### Effective electron mass, minimum direct gap and formation energy in crystals of space group C2/m that contain chlorine

For 9 crystals of space group C2/m that contain chlorine, the table gives the effective electron mass, minimum direct gap and formation energy as calculated with PBE+D3(BJ) in GPAW.

| crystal | electron mass (mₑ) | minimum direct gap (eV) | formation energy (eV/atom) |
|---|---|---|---|
| InCuCl4 | 0.550 | 0.5 | -0.92 |
| CuSbCl4 | 0.701 | 0.6 | -0.71 |
| CuBiCl4 | 0.697 | 0.7 | -0.80 |
| NbCl4 | 2.192 | 1.0 | -1.42 |
| AlAuCl4 | 0.483 | 1.9 | -1.00 |
| CdHgCl4 | 0.412 | 2.6 | -0.97 |
| Cd3Bi2S2Cl8 | 0.787 | 2.8 | -0.99 |
| ZnCd2Cl6 | 0.375 | 3.8 | -1.20 |
| MgCdCl4 | 0.450 | 4.1 | -1.60 |

The formation energy is highest for CuSbCl4 and lowest for MgCdCl4: -0.71 eV/atom against -1.60 eV/atom. The formation energy and the minimum direct gap mostly move in opposite directions in this table. Cd3Bi2S2Cl8 and NbCl4 break the tendency. The formation energy is higher for Cd3Bi2S2Cl8 (-0.99 eV/atom, against -1.42 eV/atom), while the minimum direct gap is larger for Cd3Bi2S2Cl8 (2.8 eV, against 1.0 eV). The 3 crystals that contain copper have a mean formation energy of -0.81 eV/atom, while the others average -1.20 eV/atom.